## Values of volume per atom, maximum zone-centre phonon frequency without LO shift and shear modulus for a set of crystals of space group C2/m

We look at 13 crystals of space group C2/m in this table. The columns hold the volume per atom, maximum zone-centre phonon frequency without LO shift and shear modulus. Every value was calculated with MACE 0.3.16 using MACE-MPA-0.

\begin{tabular}{lrrr}
\hline
crystal & volume per atom (Å³) & max. phonon at Γ, no LO shift (cm⁻¹) & shear modulus (GPa) \\
\hline
W6C5 & 11.23 & 640.85 & 97.04 \\
TiAl6W & 14.89 & 349.80 & 95.07 \\
Pd3Pt2 & 15.48 & 195.77 & 57.20 \\
TaNbC2 & 11.32 & 680.05 & 199.45 \\
Sc3Ga2N5 & 10.76 & 590.69 & 105.30 \\
Zr5VN6 & 11.80 & 511.39 & 121.89 \\
Ni3Cu2Sn2 & 16.24 & 231.61 & 17.82 \\
Zn2Al5 & 16.23 & 266.42 & 19.06 \\
YSc5N6 & 12.12 & 644.68 & 151.02 \\
FeCoPt & 13.24 & 222.91 & 74.77 \\
FeNiRu2 & 12.81 & 202.45 & 110.21 \\
Ta4Cr2N3 & 12.16 & 488.63 & 80.32 \\
Na2CrInO4 & 11.93 & 504.42 & 62.51 \\
\hline
\end{tabular}

For Ni3Cu2Sn2 the volume per atom is 16.24 Å³. No crystal in the table goes above that. For Sc3Ga2N5 it is 10.76 Å³, and none goes below. Now compare volume per atom and maximum zone-centre phonon frequency without LO shift. Crystals with a larger volume per atom mostly have a lower maximum zone-centre phonon frequency without LO shift. This is a tendency, not a strict rule.

Here is a case that breaks the rule. Zn2Al5 has a volume per atom of 16.23 Å³, FeNiRu2 one of 12.81 Å³. So the volume per atom is larger for Zn2Al5. Its maximum zone-centre phonon frequency without LO shift is 266.42 cm⁻¹, though, and that is higher than 202.45 cm⁻¹ for FeNiRu2. TaNbC2 and Sc3Ga2N5 likewise go against the tendency. With 11.32 Å³, TaNbC2 has a larger volume per atom than Sc3Ga2N5, which has 10.76 Å³. But the maximum zone-centre phonon frequency without LO shift of TaNbC2 is higher: 680.05 cm⁻¹, compared with 590.69 cm⁻¹ for Sc3Ga2N5. In this table, 4 crystals contain nitrogen. Their mean volume per atom is 11.71 Å³. The remaining crystals average 13.71 Å³.